### Band gaps of crystals that contain oxygen

Values of band gaps for 12 crystals that contain oxygen are given below. They were calculated with VASP at the HSE06+D3(BJ) level. Structures were taken from an earlier relaxation with r2SCAN+D3(BJ). The mean atomic mass needs no calculation. It is fixed by the formula.

\begin{tabular}{lrr}
\hline
crystal & mean atomic mass (u) & band gap (eV) \\
\hline
PH20C20S12O4F6 (P-1) & 13.56 & 0.00 \\
Mg2In2Te2O3 (P-3m1) & 64.61 & 0.00 \\
H6C14SN2OF2 (P-1) & 11.09 & 0.75 \\
PbO (P4/nmm) & 111.60 & 1.95 \\
SrTl2O2 (R-3m) & 105.68 & 2.41 \\
PdO2 (CdI2 type) & 46.14 & 2.43 \\
CuSiO3 (Pmma) & 27.93 & 3.80 \\
SO2 (Aea2) & 21.35 & 4.15 \\
ZrMo2O8 (C2/m) & 37.37 & 4.31 \\
FeC5O5 (C2/c) & 17.81 & 4.86 \\
Si3GeO8 (I-42m) & 23.74 & 5.88 \\
CO2 (Pbcn) & 14.67 & 8.45 \\
\hline
\end{tabular}

For these crystals, the mean atomic mass and the band gap appear unrelated.